### Calculated density, extinction coefficient at 193 nm and band gap of crystals that contain silicon

The density, extinction coefficient at 193 nm and band gap of 15 crystals that contain silicon were computed with PBEsol in GPAW. The table collects the results.

```
crystal     structure  density (g/cm³)  extinction coefficient at 193 nm  band gap (eV)
Sr2SiGeO6      P4/mmm              5.9                             0.205            1.1
IrSi             Pnma             13.0                             2.245            0.0
W2Si            P-31m             12.5                             2.467            0.0
Mo2Si           P-31m              7.0                             2.304            0.0
Mo3SiGe5           C2              8.6                             3.617            0.0
Hf5Si3       P6_3/mcm             11.2                             2.437            0.0
SiSn6O8         F-43m              5.3                             1.270            1.3
SiN2             Pa-3              4.2                             0.312            5.1
MgSiO3           Cmcm              4.0                             0.154            4.9
W2Mo4Si3           C2              8.9                             2.435            0.0
FeSi2          P4/mmm              5.0                             3.167            0.0
CdCu2SiTe4       Ama2              5.9                             2.238            0.2
Ti5Si3       P6_3/mcm              4.5                             2.356            0.0
SiC2N4          Pn-3m              1.2                             1.180            4.2
SiPb6O8         F-43m              7.9                             1.454            2.1
```

There is a tendency for the extinction coefficient at 193 nm to decrease as the band gap increases. SiC2N4 and Sr2SiGeO6 go against this tendency. The band gap of SiC2N4 is larger (4.2 eV against 1.1 eV), yet its extinction coefficient at 193 nm is higher (1.180 against 0.205).